## Computed density and mean nearest-neighbour distance across crystals that contain aluminium

What follows is a table of density and mean nearest-neighbour distance for 7 crystals that contain aluminium, computed with PBEsol in VASP. Keep in mind that the mean atomic mass is simply worked out from the formula.

```
crystal             density (g/cm³)  mean atomic mass (u)  mean nearest-neighbour distance (Å)
Al8CoNi4Cu (P2/m)             5.219                  40.9                                2.417
Al12CuAgIr2 (P3m1)            5.653                  55.0                                2.533
YAl2Ru3 (P6/mmm)              7.461                  74.3                                2.612
AlGa2Sb2As (F222)             6.268                  80.8                                2.703
YScAlInN4 (Pmm2)              5.911                  41.5                                2.182
AlGaTeS2 (Cc)                 3.831                  57.7                                2.338
Y2Sc2AlN5 (C2/m)              5.048                  36.5                                2.182
```

By and large, the mean atomic mass is higher for crystals whose mean nearest-neighbour distance is larger. An exception shows up with Al8CoNi4Cu, whose mean nearest-neighbour distance of 2.417 Å is larger than that of YScAlInN4 (2.182 Å). Its mean atomic mass, 40.9 u, is nonetheless lower than the 41.5 u of YScAlInN4.